### Computed values of work function and density of states near the Fermi level for films that contain silicon

For 15 films that contain silicon, the work function and density of states near the Fermi level were calculated with PBE in VASP 6.6.1, and the results are collected in the following table. Relaxation of the crystal structures had been carried out with PBEsol before the present calculations were made.

```
crystal,crystal structure,film,work function (eV),DOS within 0.2 eV of the Fermi level (states/eV per atom)
MoSi2C3(010),Imm2,4.8 Å,5.29,0.153
CoSi2(111),fluorite,12.3 Å,4.99,0.523
NiSi(100),Pmmn,8.9 Å,4.76,0.378
TiNiSi(100),Pnma,12.2 Å,4.69,0.569
NiPtSiGe(010),Pmc2_1,17.7 Å,4.68,0.400
HfCo2Si2(100),I4/mmm,7.4 Å,4.57,0.960
Si2GeC(11-20),P3m1,5.2 Å,4.49,0.173
Ti2NiPtSi2(010),P2_1/m,3.7 Å,4.49,0.765
WMoSi4(110),P4/mmm,4.5 Å,4.43,0.704
W2Si3Ge(010),Cmmm,11.9 Å,4.40,0.460
W3Si5Ge(100),Fmm2,9.1 Å,4.35,0.543
Pd2SiGe(010),Pmc2_1,6.2 Å,4.25,0.466
TiNiSi4(11-20),R-3m,3.6 Å,4.25,0.491
CoNiSi2(010),–,"12 Å, Co at the surface",4.17,0.500
ZrTiSi2(100),Pmn2_1,5.5 Å,3.87,0.548
```

Of all entries, the work function of MoSi2C3(010) is the largest, with 5.29 eV. The work function of ZrTiSi2(100) is the smallest, with 3.87 eV. When the entries are compared, no systematic connection is found between the work function and the density of states near the Fermi level.